A look at band gaps in crystals that contain strontium

For 12 crystals that contain strontium, the band gaps shown below come from calculations with WC, run in FLEUR MaX-R8.1. These values rest on structures that had already been relaxed with a different method, PBEsol. Unlike the other columns, the mean atomic mass needs no calculation, since the formula alone fixes it.

```
crystal    structure  mean atomic mass (u)  band gap (eV)
SrTiO3        I4/mcm                 36.70           1.94
Sr2GaSbO6      Fm-3m                 46.27           1.05
SrSi2         P6/mmm                 47.93           0.00
Sr2HfTiO6      Fm-3m                 49.76           2.53
Sr2HfTiO6       I4/m                 49.76           2.75
SrO         P6_3/mmc                 51.81           2.62
SrCl2       fluorite                 52.84           5.31
SrCaBrN         P2/m                 55.40           1.93
BaSrHf2O6        R3m                 67.79           3.67
SrFe2As2      I4/mmm                 69.83           0.00
Sr2AlPd2        Fdd2                 83.01           0.00
SrCd2As2       P-3m1                 92.46           0.16
```

The 3 crystals that contain hafnium have a mean band gap of 2.98 eV, the others one of 1.45 eV. Whatever connection there may be between band gap and mean atomic mass, it does not show up in these numbers. Measured band gaps are usually larger than those calculated with WC.